**Bulk modulus, band gap and Young's modulus of crystals of space group C2/m**

We ran PBEsol calculations in VASP on 15 crystals of space group C2/m, and what you see in the table are the resulting bulk modulus, band gap and Young's modulus.

```
crystal,bulk modulus (GPa),band gap (eV),Young's modulus (GPa)
MgTa2O6,118.36,4.359,125.43
Li2CdSiO4,106.06,2.295,102.43
ZnIn,55.18,0.000,48.49
Ba2Nb2O7,54.46,4.343,42.43
ZrHf3N4,282.34,0.000,419.80
Li2ScBiS4,50.53,1.479,77.25
ScAl3Ga2N6,239.32,2.850,405.98
MgH4Cl2O2,22.44,5.400,26.59
Na2LiCo3O6,154.16,0.856,228.80
ScAl2In3N6,208.72,1.810,309.61
KHgSe,26.00,0.654,24.56
ScAl5N6,249.33,2.513,462.79
Al2Cu3RhO6,181.99,1.630,184.93
TiNbAl6,122.47,0.000,238.56
Sc2Si2O7,167.34,4.392,190.03
```

Take the 7 crystals that contain oxygen. Their mean band gap is 3.325 eV. For the remaining crystals it's 1.163 eV. Band gap and Young's modulus don't seem to be connected in any clear way for these crystals. Some of these crystals exist only on paper, and calculations like these cannot tell us which of them can be made.